Table of distance to the site's neighbours, maximum gap near the Fermi level and change in volume per atom for point defects in crystals that contain barium

Below are distance to the site's neighbours, maximum gap near the Fermi level and change in volume per atom of 10 point defects in crystals that contain barium. All values were calculated with PBE using CP2K.

| crystal | crystal structure | defect | mean distance to neighbours (Å) | max. gap near the Fermi level (eV) | change in volume (%) |
|---|---|---|---|---|---|
| Ba2ZrHfO6 | P4/mmm | 8.33% Cl | 2.53 | 3.0 | 5.2 |
| Ba3Hf2SnO9 | P4/mmm | 11.1% N | 2.15 | 1.4 | 1.3 |
| Ba2HfTiO6 | P4/mmm | V-doped, cell of 40 atoms | 2.01 | 1.3 | -0.4 |
| BaSrF4 | R-3m | Ca-doped, cell of 24 atoms | 2.51 | 6.3 | -1.9 |
| BaZrO3 | P4/mmm | 16.7% Cl, +1.5% biaxial strain in the (001) plane | 2.42 | 3.0 | 3.6 |
| BaTiO3 | Amm2 | 16.7% Ni | 1.92 | 1.4 | -1.4 |
| Ba3Zr2O7 | I4/mmm | 14.3% As | 2.89 | 1.2 | 14.3 |
| Ba2MgWO6 | Fm-3m | Sb-doped, cell of 40 atoms | 2.24 | 1.3 | 3.8 |
| BaLi2MgAsPO8 | P3 | 25% Hg | 2.62 | 1.0 | 6.9 |
| BaSrTi2O6 | R3m | 16.7% F | 2.20 | 1.9 | 0.7 |

As a rule, the entries with larger changes in volume per atom also show larger distances to the site's neighbours. Ba3Hf2SnO9 with 11.1% N and Ca-doped BaSrF4 go against this: Ba3Hf2SnO9 with 11.1% N has the larger change in volume per atom (1.3 % against -1.9 %), yet its distance to the site's neighbours is smaller, 2.15 Å against 2.51 Å. The 3 crystals that contain zirconium have a mean change in volume per atom of 7.7 %, the others one of 1.3 %.